The 9 crystals of space group Pmmm that contain nickel in the table come with their net spin moments per atom. These are LDA results from SIESTA. The mean atomic mass is not a calculated result. It follows from the formula.

| crystal | net moment per atom (μB) | mean atomic mass (u) |
|---|---|---|
| Fe2Co3Ni3 | 1.41 | 58.07 |
| FeCoNiPt | 1.32 | 92.14 |
| Fe2CoNi | 1.24 | 57.33 |
| Fe2Ni3Pt3 | 1.15 | 109.13 |
| FeNiPdPt | 1.14 | 104.01 |
| Fe2Ni3Au3 | 0.98 | 109.83 |
| MnCoNi2 | 0.91 | 57.81 |
| CoNiPd2 | 0.78 | 82.62 |
| TaCoNiRu | 0.12 | 99.91 |

Of all entries, Fe2Co3Ni3 has the largest net spin moment per atom, 1.41 μB. TaCoNiRu has the smallest one, 0.12 μB. We see no clear pattern between mean atomic mass and net spin moment per atom in this set. 6 crystals in the table contain iron. Their mean net spin moment per atom is 1.21 μB, compared with 0.60 μB for the remaining ones.

These results say nothing about whether each crystal can actually be made. Some are known only from calculations.